## The calculated minimum direct gaps of a set of crystals of three elements

Using LDA in FLEUR MaX-R8.1, we calculated the minimum direct gaps of 9 crystals of three elements, and the results are collected in the table below. The structures used here come from an earlier relaxation with r2SCAN, a different method from the one used for the values. The mean atomic mass in the table is not a calculated result, but follows directly from each formula.

| crystal | structure | mean atomic mass (u) | minimum direct gap (eV) |
|---|---|---|---|
| Cs2PtI6 | Fm-3m | 136 | 0.5 |
| CsCd4P3 | P4/mmm | 84 | 0.3 |
| AlInAs2 | Pmn2_1 | 73 | 0.4 |
| Ga3As2P | I-4m2 | 65 | 0.6 |
| Hf3GeO8 | Pmmm | 61 | 1.5 |
| Ca2PbO4 | Pbam | 50 | 1.7 |
| GaInO3 | C2/m | 47 | 1.4 |
| Mg3ZnS4 | C2/m | 33 | 1.8 |
| Sc4GaN5 | I4/m | 32 | 1.3 |

No crystal in the table has a minimum direct gap above that of Mg3ZnS4, which comes to 1.8 eV, and none falls below that of CsCd4P3, at 0.3 eV. On the whole, crystals with a larger minimum direct gap have a lower mean atomic mass, though the rule is not strict. One pair that breaks the pattern is Ca2PbO4 and Sc4GaN5. Although Ca2PbO4 has a larger minimum direct gap (1.7 eV, compared with 1.3 eV for Sc4GaN5), its mean atomic mass is higher (50 u, compared with 32 u). Among the 3 crystals that contain oxygen, the mean minimum direct gap comes to 1.5 eV, whereas the other crystals average 0.8 eV.